For 9 films with (10-10) faces, the work function and mean nearest-neighbour distance were calculated with PBEsol in GPAW. The values are given below.

| crystal | crystal structure | film | work function (eV) | mean nearest-neighbour distance (Å) |
|---|---|---|---|---|
| MoC(10-10) | NiAs type | 5.0 Å | 4.62 | 2.09 |
| Ge3Sn3F2(10-10) | – | 11 Å, H-capped, F at the surface | 6.69 | 2.21 |
| NbW2(10-10) | P-3m1 | 3.9 Å | 4.47 | 2.48 |
| Hf2S(10-10) | P6_3/mmc | 8.7 Å | 3.95 | 2.55 |
| Zn(10-10) | hcp | 6.8 Å | 4.50 | 2.59 |
| Al(10-10) | hcp | 19.7 Å | 4.10 | 2.82 |
| InAg3(10-10) | P-3m1 | 7.8 Å | 4.33 | 2.83 |
| Cd(10-10) | hcp | 5.1 Å | 4.10 | 2.93 |
| Sr(10-10) | – | 11 Å, Sr at the surface | 2.57 | 4.13 |

Where the mean nearest-neighbour distance is larger, the work function is mostly smaller. An exception is InAg3(10-10): its mean nearest-neighbour distance is larger than that of Hf2S(10-10) (2.83 Å against 2.55 Å), yet its work function is larger (4.33 eV against 3.95 eV). The largest work function in the table is found for Ge3Sn3F2(10-10) (6.69 eV), the smallest for Sr(10-10) (2.57 eV).